# Table: maximum zone-centre phonon frequency without LO shift, Young's modulus and mean nearest-neighbour distance of crystals that contain molybdenum

Below are the maximum zone-centre phonon frequency without LO shift, Young's modulus and mean nearest-neighbour distance of 15 crystals that contain molybdenum. None of these values is measured: each was calculated with SevenNet-0, using SevenNet 0.13.0.

```
crystal            max. phonon at Γ, no LO shift (cm⁻¹)  Young's modulus (GPa)  mean nearest-neighbour distance (Å)
AlCu2Mo (F-43m)                                     293                   53.5                                2.599
CoNiMoSi6 (P3m1)                                    456                   73.5                                2.320
Ti3Co2Mo (Fmm2)                                     255                   76.7                                2.506
TiNbRuMo (F-43m)                                    148                   84.1                                2.742
NbMo (CsCl type)                                    134                  100.9                                2.807
VMo2N (P6_3/mmc)                                    515                  107.6                                2.290
HfNiMo (Imma)                                       274                  110.1                                2.702
NbMo2 (CdI2 type)                                   155                  123.7                                2.744
TiNb2Co8Mo (P3m1)                                   334                  135.1                                2.471
WMoSi4 (Cmmm)                                       362                  165.8                                2.609
Nb3MoN4 (P-6m2)                                     577                  186.0                                2.196
Hf2MoCN2 (P-3m1)                                    536                  201.6                                2.241
MoTeO6 (P4/mmm)                                     805                  264.6                                1.912
W2MoC3 (P-6m2)                                      740                  368.2                                2.197
W3Mo2C5 (P-6m2)                                     750                  371.2                                2.196
```

Crystals with a higher Young's modulus tend to have a higher maximum zone-centre phonon frequency without LO shift as well, although the trend is not perfect. Compare NbMo2 with CoNiMoSi6: NbMo2 has the higher Young's modulus (123.7 GPa against 73.5 GPa) but the lower maximum zone-centre phonon frequency without LO shift (155 cm⁻¹ against 456 cm⁻¹).